## Crystals that contain neodymium compared by degree of spin polarisation near the Fermi level, net spin moment per atom and density of states near the Fermi level

Each row is one of 10 crystals that contain neodymium, with its calculated degree of spin polarisation near the Fermi level, net spin moment per atom and density of states near the Fermi level. The method was r2SCAN, and the program was VASP 6.6.1. Before these calculations, each structure was relaxed with PBEsol.

```json
[
  {"crystal": "Nd2NiSi3", "structure": "P-6m2", "degree of spin polarisation (%)": 1.6, "net moment per atom (μB)": 1.12, "DOS within 0.2 eV of the Fermi level (states/eV per atom)": 0.7},
  {"crystal": "NdPd2Si2", "structure": "I4/mmm", "degree of spin polarisation (%)": 8.3, "net moment per atom (μB)": 0.65, "DOS within 0.2 eV of the Fermi level (states/eV per atom)": 0.6},
  {"crystal": "NdIr3B2", "structure": "P6/mmm", "degree of spin polarisation (%)": 25.8, "net moment per atom (μB)": 0.56, "DOS within 0.2 eV of the Fermi level (states/eV per atom)": 0.2},
  {"crystal": "NdMn2Si2", "structure": "I4/mmm", "degree of spin polarisation (%)": 30.6, "net moment per atom (μB)": 1.48, "DOS within 0.2 eV of the Fermi level (states/eV per atom)": 0.6},
  {"crystal": "NdFeAsO", "structure": "P4/nmm", "degree of spin polarisation (%)": 31.2, "net moment per atom (μB)": 1.25, "DOS within 0.2 eV of the Fermi level (states/eV per atom)": 1.6},
  {"crystal": "NdFeS3", "structure": "cubic perovskite", "degree of spin polarisation (%)": 50.3, "net moment per atom (μB)": 1.35, "DOS within 0.2 eV of the Fermi level (states/eV per atom)": 1.8},
  {"crystal": "NdAu2Si2", "structure": "I4/mmm", "degree of spin polarisation (%)": 60.1, "net moment per atom (μB)": 0.64, "DOS within 0.2 eV of the Fermi level (states/eV per atom)": 0.7},
  {"crystal": "NdPt3", "structure": "Cu3Au type", "degree of spin polarisation (%)": 76.8, "net moment per atom (μB)": 0.72, "DOS within 0.2 eV of the Fermi level (states/eV per atom)": 2.0},
  {"crystal": "NdAgSn", "structure": "P6_3mc", "degree of spin polarisation (%)": 78.3, "net moment per atom (μB)": 1.12, "DOS within 0.2 eV of the Fermi level (states/eV per atom)": 1.9},
  {"crystal": "NdAuSn", "structure": "P6_3mc", "degree of spin polarisation (%)": 81.1, "net moment per atom (μB)": 1.12, "DOS within 0.2 eV of the Fermi level (states/eV per atom)": 1.8}
]
```

At the top for density of states near the Fermi level stands NdPt3, with 2.0 states/eV per atom. At the bottom stands NdIr3B2, with 0.2 states/eV per atom. Sort the rows by degree of spin polarisation near the Fermi level, and the density of states near the Fermi level mostly rises along with it.

NdIr3B2 breaks the tendency. With 25.8 %, its degree of spin polarisation near the Fermi level is higher than the 1.6 % of Nd2NiSi3. Its density of states near the Fermi level of 0.2 states/eV per atom is lower than the 0.7 states/eV per atom of Nd2NiSi3. The crystals that contain silicon, 4 of them, have a mean density of states near the Fermi level of 0.6 states/eV per atom. For those that do not, it is 1.6 states/eV per atom. The degree of spin polarisation near the Fermi level of NdMn2Si2 is 30.6 %, that of NdFeAsO is 31.2 %, nearly the same. The density of states near the Fermi level is 0.6 states/eV per atom for NdMn2Si2 but 1.6 states/eV per atom for NdFeAsO.